**Table of elastic constant C13, transverse speed of sound, maximum zone-centre phonon frequency without LO shift and lattice thermal conductivity at 300 K for crystals that contain phosphorus**

The values below were calculated, not measured. They cover elastic constant C13, transverse speed of sound, maximum zone-centre phonon frequency without LO shift and lattice thermal conductivity at 300 K for 6 crystals that contain phosphorus and were obtained with PET-OMat-S in UPET.

| crystal | C13 (GPa) | transverse speed of sound (km/s) | max. phonon at Γ, no LO shift (cm⁻¹) | lattice thermal conductivity at 300 K (W/(m K)) |
|---|---|---|---|---|
| In4SbAs2P (R3m) | 27 | 2.1 | 288 | 7 |
| AlIn2Sb2P (I-4m2) | 37 | 2.3 | 313 | 14 |
| Ga5SbAs3P (R3m) | 27 | 2.7 | 337 | 15 |
| GaIn2P3 (I-4m2) | 47 | 2.8 | 333 | 39 |
| AlIn2P3 (I-4m2) | 50 | 3.0 | 399 | 30 |
| AlGa2AsP2 (I-4m2) | 51 | 3.4 | 422 | 25 |

A tendency showed between elastic constant C13 and transverse speed of sound: the two mostly rose together. AlIn2Sb2P and Ga5SbAs3P did not fit the tendency. AlIn2Sb2P had the higher elastic constant C13, 37 GPa against 27 GPa, and still the lower transverse speed of sound, 2.3 km/s against 2.7 km/s. Averaged over the 3 crystals that contain antimony, the elastic constant C13 was 30 GPa. For the rest it was 49 GPa.